## Formation energy and density of states near the Fermi level of crystals of space group P4mm

Using PBEsol in Quantum ESPRESSO, we calculated the formation energy and density of states near the Fermi level of 9 crystals of space group P4mm, and the results are listed below. The mean atomic mass is not a calculated result. It follows directly from the formula.

```
crystal     mean atomic mass (u)  formation energy (eV/atom)  DOS within 0.2 eV of the Fermi level (states/eV per atom)
Cu2PbAsP                      88                        0.09                                                      0.340
ZnPdRuPb                     120                        0.03                                                      0.432
GaTlTeSe                     120                       -0.10                                                      0.410
MnFeNi3Pd3                    76                       -0.11                                                      0.693
Ti2CuRu                       65                       -0.20                                                      0.920
Na2Mn2AsP                     44                       -0.37                                                      0.572
Sr2GaPN4                      41                       -0.61                                                      0.251
Al3CoPtIr                     88                       -0.80                                                      0.378
HfNbPb2O6                     78                       -2.31                                                      0.451
```

No clear pattern connects density of states near the Fermi level with mean atomic mass across the table. The table spans density of states near the Fermi level values from 0.251 states/eV per atom for Sr2GaPN4 up to 0.920 states/eV per atom for Ti2CuRu.